Values of elastic constant C44, elastic constant C13 and density in crystals of four elements

Below are calculated elastic constant C44, elastic constant C13 and density for 10 crystals of four elements. The values come from MACE-MPA-0 calculations run in MACE 0.3.16. Mean atomic masses are taken from the chemical formula, not calculated.

| crystal | structure | mean atomic mass (u) | C44 (GPa) | C13 (GPa) | density (g/cm³) |
|---|---|---|---|---|---|
| Na2Li2SO | R-3m | 18 | 26 | 28.27 | 1.77 |
| Al3B2Sb2As3 | R3m | 57 | 29 | 52.35 | 4.39 |
| YMgNO | P4/mmm | 36 | 116 | 91.75 | 4.67 |
| Al2Ga2AsN3 | R3m | 39 | 45 | 90.67 | 4.80 |
| TiNbSiC | P4/mmm | 45 | 52 | 80.15 | 5.57 |
| V2MnCoAs2 | R3m | 61 | 52 | 139.72 | 7.02 |
| KYHf2O6 | P4/mmm | 58 | 66 | 96.23 | 7.04 |
| La2FeBiO6 | R-3 | 64 | 24 | 46.14 | 7.14 |
| SrSn2PbO6 | P4/mmm | 63 | 76 | 80.13 | 7.51 |
| Ta3Co3SiGe2 | P-6 | 99 | 128 | 189.60 | 11.93 |

Across the table, elastic constant C13 and elastic constant C44 largely rise together. V2MnCoAs2 and SrSn2PbO6 do not follow this: V2MnCoAs2 has the higher elastic constant C13 (139.72 GPa against 80.13 GPa), but its elastic constant C44 is lower (52 GPa against 76 GPa). YMgNO and Al2Ga2AsN3 have nearly the same elastic constant C13 (91.75 GPa and 90.67 GPa) but clearly different elastic constants C44 (116 GPa and 45 GPa).